Each row is one of 11 films with (0001) faces, and the columns give the band gap and ionisation energy. The numbers are calculated, using r2SCAN as implemented in VASP. We took the structures as relaxed with PBEsol and did not relax them again.

| crystal | crystal structure | film | band gap (eV) | ionisation energy (eV) |
|---|---|---|---|---|
| Al2O3(0001) | R-3c | 8.7 Å | 5.643 | 7.0 |
| CaMg2Bi2(0001) | P-3m1 | 22.8 Å | 1.215 | 3.9 |
| CO2(0001) | P3_121 | 7.7 Å | 6.010 | 9.7 |
| GeO2(0001) | P3_221 | 5.7 Å | 2.602 | 8.5 |
| Na3Sb(0001) | P6_3/mmc | 4.7 Å | 0.990 | 2.8 |
| SnO2(0001) | P3_121 | 8.3 Å | 2.239 | 7.7 |
| TiZnO3(0001) | R-3 | 13.8 Å | 3.477 | 6.7 |
| CaMg2Sb2(0001) | – | 8 Å, Mg at the surface | 1.850 | 4.1 |
| In2O3(0001) | R-3c | 4.9 Å | 1.717 | 5.8 |
| Al2S3(0001) | R-3c | 8.2 Å | 2.885 | 7.4 |
| Si3N4(0001) | P6_3/m | 7.3 Å | 2.363 | 6.0 |

If you sort by band gap, the ionisation energy tends to climb along with it. It is a tendency, not a strict rule. Not every pair fits. For Al2O3(0001) the band gap is 5.643 eV and for GeO2(0001) it is 2.602 eV, so Al2O3(0001) is ahead there. Its ionisation energy, however, is lower: 7.0 eV for Al2O3(0001), 8.5 eV for GeO2(0001). The band gap spans from 0.990 eV for Na3Sb(0001) up to 6.010 eV for CO2(0001).